Calculated density of states near the Fermi level and work function of films with (110) faces

Listed here are the density of states near the Fermi level and work function of 7 films with (110) faces, as obtained from rSCAN calculations run in GPAW. The calculations used structures that had first been relaxed with PBE.

```
crystal,crystal structure,film,DOS within 0.2 eV of the Fermi level (states/eV per atom),work function (eV)
ZnCu4(110),I4/m,4.1 Å,0.31,4.3
TiVGe4(110),F222,6.5 Å,0.56,4.5
NiSi(110),Pmmn,8.9 Å,0.24,4.9
Al2Pt(110),antifluorite,8.4 Å,0.38,4.6
ZrNbCN(110),P4/mmm,4.6 Å,0.40,2.8
LiAg(110),CsCl type,6.7 Å,0.28,3.7
VAu4(110),I4/m,9.2 Å,0.45,5.0
```

No crystal in the table exceeds the density of states near the Fermi level of TiVGe4(110), which is 0.56 states/eV per atom, and none falls below that of NiSi(110), which is 0.24 states/eV per atom. The density of states near the Fermi level does not follow the work function in any clear way here.